Lattice parameter a and minimum direct gap of crystals of space group I-42m

Here are 9 crystals of space group I-42m. Their lattice parameter a and minimum direct gap were calculated with r2SCAN-L in VASP.

```
crystal     a (Å)  minimum direct gap (eV)
Li3PO4       4.30                     7.01
Li3VO4       4.39                     4.06
Li3NbO4      4.49                     5.38
Li3BiO4      4.59                     1.49
Mg2AlCuS4    5.46                     2.45
Mg2ScCuS4    5.53                     2.26
Mg2InCuS4    5.60                     1.36
Ga2CdSiAs4   5.81                     0.56
Ga2CdGeAs4   5.84                     0.20
```

Ga2CdGeAs4 tops the table in lattice parameter a with 5.84 Å, while Li3PO4 sits at the bottom with 4.30 Å. A larger lattice parameter a usually goes with a smaller minimum direct gap. Li3NbO4 breaks the pattern relative to Li3VO4, with a larger lattice parameter a (4.49 Å vs 4.39 Å) but a larger minimum direct gap (5.38 eV vs 4.06 eV). Mean lattice parameter a: 4.44 Å for the 4 crystals that contain oxygen, 5.65 Å for the others.